Computed ionisation energy, electron affinity and mean nearest-neighbour distance: films with (110) faces

PBEsol calculations in VASP 6.6.1 give the ionisation energy, electron affinity and mean nearest-neighbour distance shown below for 11 films with (110) faces.

```
crystal        crystal structure                    film  ionisation energy (eV)  electron affinity (eV)  mean nearest-neighbour distance (Å)
SiN2(110)                   Pa-3                   6.3 Å                   5.517                   5.106                               1.5795
Cd2As2O7(110)                  –  11 Å, O at the surface                   7.305                   5.355                               1.8026
Ta2O5(110)                  Cmmm                   3.7 Å                   6.801                   3.956                               1.8884
Ga3AsP2(110)              Cmc2_1                   3.8 Å                   5.696                   3.665                               2.3076
Ga2SbP(110)                    –  8 Å, Sb at the surface                   4.043                   3.986                               2.3803
MgCdS2(110)               P4/mmm                  13.3 Å                   4.814                   4.701                               2.6061
NaCl(110)              rock salt                   4.0 Å                   6.494                   1.959                               2.6354
In2TeS(110)               Pmn2_1                   7.8 Å                   5.442                   4.687                               2.7020
NaBr(110)              rock salt                  16.7 Å                   5.962                   2.320                               2.9115
TlBr(110)              rock salt                  18.6 Å                   5.225                   3.076                               3.1600
RbKIBr(110)               P4/mmm                  13.8 Å                   5.795                   1.746                               3.4216
```

RbKIBr(110) shows the largest mean nearest-neighbour distance here (3.4216 Å), while SiN2(110) shows the smallest (1.5795 Å). A larger electron affinity mostly goes with a smaller mean nearest-neighbour distance.

Compared with Ta2O5(110), MgCdS2(110) has a larger electron affinity (4.701 eV, 3.956 eV) and still a larger mean nearest-neighbour distance (2.6061 Å, 1.8884 Å). In a further exception, the electron affinity of In2TeS(110) is larger than that of Ga3AsP2(110), 4.687 eV against 3.665 eV, while its mean nearest-neighbour distance is larger, 2.7020 Å against 2.3076 Å.